Below are the densities of states near the Fermi level of 6 crystals of space group Pm-3m. They were calculated with WC. The program was Elk 10.4.9. Before these calculations, the structures were relaxed with another method. That method was PBE. The mean atomic mass is not a result of the calculations. It follows from the formula of each crystal.

| crystal | mean atomic mass (u) | DOS within 0.2 eV of the Fermi level (states/eV per atom) |
|---|---|---|
| As | 74.9 | 0.4 |
| La3InC | 108.7 | 0.7 |
| Y3PbC | 97.2 | 0.5 |
| Sc3PbC | 70.8 | 0.5 |
| La3PbC | 127.2 | 0.5 |
| BaCd3O4 | 67.3 | 0.1 |

In most cases, the crystal with the higher density of states near the Fermi level also has the higher mean atomic mass. Compare La3InC with La3PbC. The density of states near the Fermi level is higher for La3InC (0.7 states/eV per atom against 0.5 states/eV per atom). The mean atomic mass is lower for La3InC (108.7 u against 127.2 u). This runs against the tendency. Among these crystals, the density of states near the Fermi level is highest for La3InC (0.7 states/eV per atom). It is lowest for BaCd3O4 (0.1 states/eV per atom).